**Single layers: calculated minimum direct gap, electron affinity and ionisation energy**

Using r2SCAN as implemented in VASP 6.6.1, we computed the minimum direct gap, electron affinity and ionisation energy of 12 single layers. The table below summarizes these values. The crystal structures used here had been relaxed beforehand with a different method, PBE.

```
crystal  minimum direct gap (eV)  electron affinity (eV)  ionisation energy (eV)
LiAlCl4                      5.4                   2.630                    8.00
MgZnCl4                      5.3                   3.128                    8.34
Sn2SeS                       1.5                   3.203                    4.63
CdSnCl4                      3.8                   3.670                    7.05
WSeS                         1.7                   3.805                    5.55
P2Te2S                       0.9                   3.814                    4.62
GaSe                         2.3                   3.844                    6.10
Al3Se2S                      2.3                   3.864                    6.20
BiSbI6                       2.7                   3.988                    6.56
Hg2MoO4                      2.7                   4.615                    7.26
MgSnBr6                      2.5                   5.238                    7.70
SiSnF8                       5.1                   6.114                   11.20
```

There is a broad tendency for the minimum direct gap to be larger in crystals whose ionisation energy is higher. An exception is MgSnBr6: its ionisation energy is higher than that of CdSnCl4 (7.70 eV against 7.05 eV), yet its minimum direct gap is smaller (2.5 eV against 3.8 eV).